The data set contains 10 oxygen vacancies in crystals that contain oxygen. For each, the outward shift of the neighbours and gap between filled and empty levels were calculated with LDA, using VASP 6.6.1.

```
crystal    crystal structure                                                                                         defect  mean outward shift of neighbours (Å)  gap between filled and empty levels (eV)
ZnO                 P4_2/mnm                                                                    O vacancy, cell of 31 atoms                                 -0.21                                     1.893
Sc2AlGaO6                 R3                                                      O vacancy (site 1 of 2), cell of 39 atoms                                 -0.07                                     2.578
ZrSiO4              I4_1/amd                                                                    O vacancy, cell of 35 atoms                                 -0.23                                     2.619
Ga3PO7                   R3m                                                      O vacancy (1-fold site), cell of 32 atoms                                 -0.21                                     2.526
SiGeO4                    Pc                                                      O vacancy (site 1 of 4), cell of 23 atoms                                 -0.27                                     4.432
MgSn2O4                 Imma                                                      O vacancy (3-fold site), cell of 27 atoms                                  0.00                                     0.602
Mg2ZnO3                P-3m1  O vacancy (next to 3 Mg and 3 Zn), +1.2% biaxial strain in the (0001) plane, cell of 23 atoms                                 -0.04                                     1.950
Mg2NbAlO6                 R3                                                      O vacancy (site 2 of 2), cell of 39 atoms                                  0.00                                     0.746
TaNbO5                    Pm                                                     O vacancy (next to 2 Nb), cell of 27 atoms                                  0.09                                     0.000
TiO2                    Pbcn                                                                    O vacancy, cell of 23 atoms                                  0.11                                     0.104
```

Values of the gap between filled and empty levels lie between 0.000 eV, for the O vacancy in TaNbO5, and 4.432 eV, for the O vacancy in SiGeO4. Crystals with a larger gap between filled and empty levels tend to have a smaller outward shift of the neighbours, although the relation is not strict.

The O vacancy in Sc2AlGaO6 and the O vacancy in ZnO run against the tendency: with a gap between filled and empty levels of 2.578 eV against 1.893 eV, the O vacancy in Sc2AlGaO6 has the larger gap between filled and empty levels, whereas its outward shift of the neighbours, -0.07 Å against -0.21 Å, is larger. The O vacancy in Sc2AlGaO6 and the O vacancy in ZrSiO4 differ little in the gap between filled and empty levels, at 2.578 eV and 2.619 eV, but their outward shift of the neighbours, -0.07 Å and -0.23 Å, is distinctly different.